**Table of Young's modulus, Debye temperature and elastic constant C12 for crystals of space group Fm-3m**

The table lists the calculated Young's modulus, Debye temperature and elastic constant C12 of 12 crystals of space group Fm-3m, obtained with MACE-MPA-0 in MACE.

```
crystal	Young's modulus (GPa)	elastic Debye temperature (K)	C12 (GPa)
Cs2MoCl6	8.5	107	3
Sr2TiNbO6	227.8	580	97
Ba2TiSiO6	291.0	629	139
GaPt7	167.9	240	210
La2ScGaO6	120.2	376	110
PrCd3	57.6	189	40
Mn8CN	245.2	557	55
FeRu7	438.1	539	199
FeNi6Pt	248.8	438	177
Ni8CN	218.3	491	136
Ba2ZrTiO6	223.7	528	97
KLaHf2O6	233.5	482	83
```

The Young's modulus broadly follows the Debye temperature: crystals whose Debye temperature is higher mostly have a higher Young's modulus. The tendency does not hold for Sr2TiNbO6 and FeNi6Pt: the Debye temperature of Sr2TiNbO6 is higher (580 K against 438 K), while its Young's modulus is lower (227.8 GPa against 248.8 GPa). Ba2ZrTiO6 and KLaHf2O6 also depart from the tendency: Ba2ZrTiO6 has the higher Debye temperature (528 K against 482 K), yet its Young's modulus is lower (223.7 GPa against 233.5 GPa). The Young's modulus ranges from 8.5 GPa for Cs2MoCl6 to 438.1 GPa for FeRu7.